Calculations with HSE06 in PySCF 2.15.1 gave the band gaps of 13 crystals that contain aluminium. The table below shows the results. The geometries come from an earlier relaxation with PBE. Unlike the other values, the mean atomic mass follows directly from the formula.

```json
[
  {"crystal": "AlN (P6_3/mmc)", "mean atomic mass (u)": 20.5, "band gap (eV)": 4.75},
  {"crystal": "GaAl3N4 (P-43m)", "mean atomic mass (u)": 25.8, "band gap (eV)": 4.68},
  {"crystal": "GaAl3N4 (Pmm2)", "mean atomic mass (u)": 25.8, "band gap (eV)": 4.44},
  {"crystal": "Al3InN4 (P-43m)", "mean atomic mass (u)": 31.5, "band gap (eV)": 3.68},
  {"crystal": "Al3AsP2 (P3m1)", "mean atomic mass (u)": 36.3, "band gap (eV)": 2.10},
  {"crystal": "Al4As3P (P-43m)", "mean atomic mass (u)": 45.5, "band gap (eV)": 2.21},
  {"crystal": "AlInP2 (P-4m2)", "mean atomic mass (u)": 50.9, "band gap (eV)": 2.35},
  {"crystal": "Al3SbAs2 (P3m1)", "mean atomic mass (u)": 58.8, "band gap (eV)": 1.27},
  {"crystal": "AlIn3P4 (Pmm2)", "mean atomic mass (u)": 61.9, "band gap (eV)": 1.64},
  {"crystal": "Ga3AlAs4 (P-43m)", "mean atomic mass (u)": 67.0, "band gap (eV)": 1.17},
  {"crystal": "AlSb (zinc blende)", "mean atomic mass (u)": 74.4, "band gap (eV)": 1.74},
  {"crystal": "InAlSb2 (R3m)", "mean atomic mass (u)": 96.3, "band gap (eV)": 0.75},
  {"crystal": "AlInBi2 (P-4m2)", "mean atomic mass (u)": 139.9, "band gap (eV)": 0.00}
]
```

Of the crystals in the table, AlN has the largest band gap, at 4.75 eV. AlInBi2 has the smallest, at 0.00 eV. Crystals with a higher mean atomic mass mostly have a smaller band gap. AlInP2 and Al3AsP2 are an exception. AlInP2 has the higher mean atomic mass (50.9 u against 36.3 u). Yet its band gap is larger, at 2.35 eV against 2.10 eV. The 4 crystals that contain nitrogen have a mean band gap of 4.39 eV. The others have a mean of 1.47 eV.